Crystals of space group R3m that contain arsenic: calculated density, mean nearest-neighbour distance and formation energy

For 9 crystals of space group R3m that contain arsenic, the density, mean nearest-neighbour distance and formation energy were computed with PBE. The program used was CP2K. The table summarises the results. The mean atomic mass is included for comparison. It is fixed by the formula and is not a computed result.

| crystal | mean atomic mass (u) | density (g/cm³) | mean nearest-neighbour distance (Å) | formation energy (eV/atom) |
|---|---|---|---|---|
| Al4In3As3P4 | 57.22 | 3.887 | 2.478 | -0.41 |
| Ga4As3P | 66.83 | 4.779 | 2.453 | -0.38 |
| AlIn4As2P3 | 72.90 | 4.541 | 2.560 | -0.28 |
| In7As3P4 | 82.31 | 4.879 | 2.610 | -0.25 |
| Al4Sb3As | 68.52 | 3.976 | 2.617 | -0.24 |
| Ga4Sb3As | 89.89 | 5.197 | 2.619 | -0.20 |
| In4Sb3As | 112.44 | 5.321 | 2.806 | -0.15 |
| In2SbAs | 106.58 | 5.325 | 2.735 | -0.15 |
| InBAs2 | 68.87 | 5.324 | 2.253 | 0.27 |

Broadly speaking, the density increases with the formation energy in this set, so that a higher formation energy generally means a higher density. Not every crystal fits this picture. For Al4Sb3As the formation energy is -0.24 eV/atom, which is higher than the -0.38 eV/atom of Ga4As3P, but for Ga4As3P the density is 4.779 g/cm³, and that of Al4Sb3As, 3.976 g/cm³, is lower.